This table covers 12 crystals that contain vanadium. For each crystal it gives mean nearest-neighbour distance and density of states near the Fermi level, as calculated with r2SCAN in the unnamed code.

```
crystal           mean nearest-neighbour distance (Å)  DOS within 0.2 eV of the Fermi level (states/eV per atom)
Ti2VGe6 (C222)                                   2.62                                                        0.4
TiVGe (I4/mmm)                                   2.58                                                        0.5
VMoSi4 (C2/m)                                    2.56                                                        0.3
TaVSi2As2 (P4mm)                                 2.56                                                        0.2
VPtRu3Si5 (P4mm)                                 2.50                                                        0.3
HfTaVC3 (Imm2)                                   2.19                                                        0.4
TaVCN (Pmm2)                                     2.15                                                        0.6
TaVN2 (Pmm2)                                     2.14                                                        0.1
ScVN2 (R-3m)                                     2.11                                                        0.5
V3MoN4 (P-6m2)                                   2.08                                                        0.3
NbVRu2N4 (Cm)                                    2.05                                                        0.5
TaVN2 (Cm)                                       1.92                                                        0.4
```

Across this table, knowing the density of states near the Fermi level of a crystal says little about its mean nearest-neighbour distance. The mean nearest-neighbour distance ranges from 1.92 Å for TaVN2 (Cm) to 2.62 Å for Ti2VGe6.